Please find below the maximum atomic spin moment and defect formation energy of 7 point defects in crystals that contain europium, which I calculated with PBEsol in VASP.

| crystal | crystal structure | defect | max. spin moment of an atom (μB) | defect formation energy (eV) |
|---|---|---|---|---|
| EuB6 | Pm-3m | B vacancy, cell of 27 atoms | 6.44 | 3.52 |
| EuO | rock salt | Eu vacancy, cell of 31 atoms | 6.54 | -3.81 |
| Eu2Al3Ga | R-3m | Ga-on-Al antisite, cell of 24 atoms | 6.53 | -0.21 |
| Eu2Ag2AsP | P-6m2 | Ag vacancy (next to 3 P), cell of 23 atoms | 6.55 | 0.06 |
| EuAl9CoPd | P-6m2 | Pd interstitial, cell of 25 atoms | 6.60 | -0.61 |
| Eu2CuAgP2 | P-6m2 | Cu vacancy, cell of 23 atoms | 6.53 | 0.23 |
| EuAl2 | cubic Laves | Al-on-Eu antisite, cell of 24 atoms | 6.52 | 0.42 |

Of the crystals in the table, the B vacancy in EuB6 has the highest defect formation energy, at 3.52 eV, and the Eu vacancy in EuO has the lowest defect formation energy, at -3.81 eV. Crystals with a larger maximum atomic spin moment tend, on the whole, to have a lower defect formation energy. An exception can be seen in the Ag vacancy in Eu2Ag2AsP, whose maximum atomic spin moment (6.55 μB) is larger than that of the Eu vacancy in EuO (6.54 μB), while its defect formation energy (0.06 eV) is higher than that of the Eu vacancy in EuO (-3.81 eV). All defects considered here are neutral. Their energies are given for atoms exchanged with the pure elements.